Change in volume per atom and density of states near the Fermi level across a set of point defects in crystals that contain hafnium

We calculated the change in volume per atom and density of states near the Fermi level of 11 point defects in crystals that contain hafnium with PBEsol, running the calculations in VASP. The table gathers the results.

\begin{tabular}{lrrrr}
\hline
crystal & crystal structure & defect & change in volume (\%) & DOS within 0.4 eV of the Fermi level (states/eV per atom) \\
\hline
HfB2 & P6/mmm & 12.5\% Pb & 3.9 & 0.14 \\
Hf2TiC3 & Immm & 16.7\% N & -1.0 & 0.18 \\
HfTaC2 & P4/mmm & 6.25\% N & -0.2 & 0.24 \\
Zr3HfN4 & Pm-3m & C-doped, cell of 32 atoms & 0.5 & 0.31 \\
Hf2Ta2VC5 & R3m & 6.67\% N & -0.3 & 0.31 \\
Hf2SnC & P6\_3/mmc & 6.25\% Y & 1.6 & 0.32 \\
Hf2Ti2CN3 & R-3m & 16.7\% P & 6.2 & 0.32 \\
HfTiSi2 & Pmn2\_1 & 25\% Zr & 2.4 & 0.34 \\
HfMoSi & Pnma & 12.5\% Al & 0.8 & 0.39 \\
HfNb2Mo3N6 & P-6m2 & 4.17\% C & 0.0 & 0.41 \\
ZrHf & WC type & Y-doped, −3\% biaxial strain in the (0001) plane, cell of 36 atoms & 0.4 & 1.10 \\
\hline
\end{tabular}

It is worth checking whether density of states near the Fermi level and change in volume per atom are related. In this table they show no clear connection. Start by finding the ends of the range. Hf2Ti2CN3 with 16.7% P has the largest change in volume per atom in the table, 6.2 %, and Hf2TiC3 with 16.7% N has the smallest change in volume per atom, -1.0 %.